This record gives calculated surface energy, work function and maximum atomic spin moment for 14 films that contain oxygen. The calculations were run in VASP 6.6.1 with PBE.

| crystal | crystal structure | film | surface energy (J/m²) | work function (eV) | max. spin moment of an atom (μB) |
|---|---|---|---|---|---|
| PtRuO4(100) | Cmmm | 9.7 Å | 1.09 | 6.239 | 0.27 |
| TiRuO4(010) | Cmmm | 6.7 Å | 0.48 | 5.802 | 1.20 |
| VGeO4(010) | Cmmm | 9.7 Å | 0.36 | 5.411 | 1.25 |
| VO2(100) | C2/m | 5.7 Å | 0.33 | 5.117 | 1.04 |
| FeO(101) | P4_2/mmc | 4.9 Å | 0.14 | 5.073 | 3.19 |
| TaCrO4(100) | Cmmm | 13.0 Å | 1.42 | 5.004 | 2.84 |
| VWO4(100) | Cmmm | 6.6 Å | 0.73 | 4.625 | 1.35 |
| SrRuO3(001) | Pnma | 8.4 Å | 1.03 | 4.458 | 1.41 |
| CrAgO2(10-10) | R-3m | 4.4 Å | 1.73 | 4.417 | 3.38 |
| TiTaO4(010) | Cmmm | 13.6 Å | 0.40 | 4.337 | 0.57 |
| GaCoAgO3(100) | Pmn2_1 | 4.0 Å | 0.40 | 4.263 | 2.55 |
| Na2CoRuO4(010) | C2/m | 6.1 Å | 1.04 | 3.426 | 2.53 |
| MnO(110) | rock salt | 7.9 Å | 1.08 | 3.383 | 4.36 |
| La2ScFeO6(11-20) | P-6m2 | 5.7 Å | 0.57 | 2.688 | 3.49 |

As a rule, where the maximum atomic spin moment was larger, the work function was smaller. FeO(101) and TiTaO4(010) went against this trend. FeO(101) had the larger maximum atomic spin moment of the two (3.19 μB against 0.57 μB), yet its work function was larger: 5.073 eV against 4.337 eV. Another departure from the tendency was recorded for CrAgO2(10-10) against Na2CoRuO4(010). Although CrAgO2(10-10) had the larger maximum atomic spin moment of the two (3.38 μB versus 2.53 μB), its work function was larger than that of Na2CoRuO4(010) (4.417 eV versus 3.426 eV).